### Antimony-doped crystals compared by change in volume per atom, density of states near the Fermi level and substitution energy

We calculated the change in volume per atom, density of states near the Fermi level and substitution energy of 9 antimony-doped crystals with rev-vdW-DF2, running the calculations in VASP. The table gathers the results.

| crystal | crystal structure | defect | change in volume (%) | DOS within 0.4 eV of the Fermi level (states/eV per atom) | substitution energy (eV) |
|---|---|---|---|---|---|
| Pt2TeSeS2 | P3m1 | Sb-doped, cell of 24 atoms | 0.69 | 0.258 | -0.19 |
| GeSe2 | CdI2 type | Sb-doped, cell of 27 atoms | 2.06 | 0.312 | -0.11 |
| Pt3Se4S2 | P3m1 | Sb-doped, cell of 36 atoms | 1.30 | 0.248 | 0.23 |
| TaMoTeSe3 | P3m1 | Sb-doped, cell of 24 atoms | -1.35 | 0.401 | 0.54 |
| PtSe2 | CdI2 type | Sb-doped, cell of 27 atoms | 2.90 | 0.312 | 0.82 |
| NbRhTe2Se2 | Pm | Sb-doped, cell of 24 atoms | -0.24 | 0.308 | 1.16 |
| NbMoSe2S2 | P3m1 | Sb-doped, cell of 24 atoms | 0.74 | 0.348 | 1.47 |
| NbSe2 | P-6m2 | Sb-doped, cell of 36 atoms | 0.03 | 0.768 | 1.82 |
| NbMoTe2Se2 | P-6m2 | Sb-doped, cell of 24 atoms | 3.63 | 0.425 | 3.27 |

There is a tendency here, though not a strict law. A higher density of states near the Fermi level generally goes with a higher substitution energy. The trend breaks for Sb-doped TaMoTeSe3 and Sb-doped NbRhTe2Se2: Sb-doped TaMoTeSe3 has a higher density of states near the Fermi level (0.401 states/eV per atom, against 0.308 states/eV per atom for Sb-doped NbRhTe2Se2), but the substitution energy of Sb-doped TaMoTeSe3 is lower, at 0.54 eV against 1.16 eV.

Of all the crystals listed, Sb-doped NbSe2 has the highest density of states near the Fermi level and Sb-doped Pt3Se4S2 the lowest density of states near the Fermi level, with 0.768 states/eV per atom and 0.248 states/eV per atom. The 4 crystals that contain niobium have a mean density of states near the Fermi level of 0.462 states/eV per atom. For the others the mean is 0.306 states/eV per atom. Each defect is neutral, and its energy is for atoms exchanged with the pure elements.